**The density and formation energy of crystals that contain tellurium**

In the table below are the density and formation energy of 14 crystals that contain tellurium. These values were not taken from elsewhere but calculated by us with SevenNet-0 in SevenNet.

| crystal | structure | density (g/cm³) | formation energy (eV/atom) |
|---|---|---|---|
| Li4TeO5 | P-1 | 4.076 | −1.785 |
| Y2TeSe2 | I-4m2 | 4.452 | −1.535 |
| Mg6Te5Se | C2/m | 4.644 | −0.880 |
| CaMgTe4 | P2_1/c | 4.844 | −0.796 |
| Sr2MgTeO6 | P4/mmm | 5.300 | −2.144 |
| ZnCd3HgTe4Se | C222 | 5.872 | −0.448 |
| Ag2HgSiTe3O | Cm | 6.288 | −0.382 |
| ZnCdHg2Te4 | Pmm2 | 6.501 | −0.330 |
| Tl2CdSnTe4 | I-42m | 6.888 | −0.343 |
| SnPb3Te2Se2 | Pm | 7.349 | −0.462 |
| Hg3TeSeS | P3m1 | 7.374 | −0.160 |
| Sn2Pb6Te5Se3 | Amm2 | 7.437 | −0.454 |
| HfWTe8 | P422 | 7.444 | −0.329 |
| FeTe | NiAs type | 8.325 | −0.025 |

The table suggests that a higher density goes, more often than not, with a higher formation energy. The comparison between Sn2Pb6Te5Se3 and ZnCdHg2Te4 runs the other way. Although the density of Sn2Pb6Te5Se3 is higher, at 7.437 g/cm³ against 6.501 g/cm³, its formation energy is lower, at −0.454 eV/atom against −0.330 eV/atom.

Another pair that departs from the tendency is SnPb3Te2Se2 and Ag2HgSiTe3O. Although the density of SnPb3Te2Se2 is higher, at 7.349 g/cm³ compared with 6.288 g/cm³, its formation energy is lower, with −0.462 eV/atom against −0.382 eV/atom for Ag2HgSiTe3O. The mean density of the 3 crystals that contain magnesium is 4.929 g/cm³. The crystals that remain have a mean density of 6.546 g/cm³. Among these crystals, FeTe has the highest density, at 8.325 g/cm³, while Li4TeO5 has the lowest, at 4.076 g/cm³.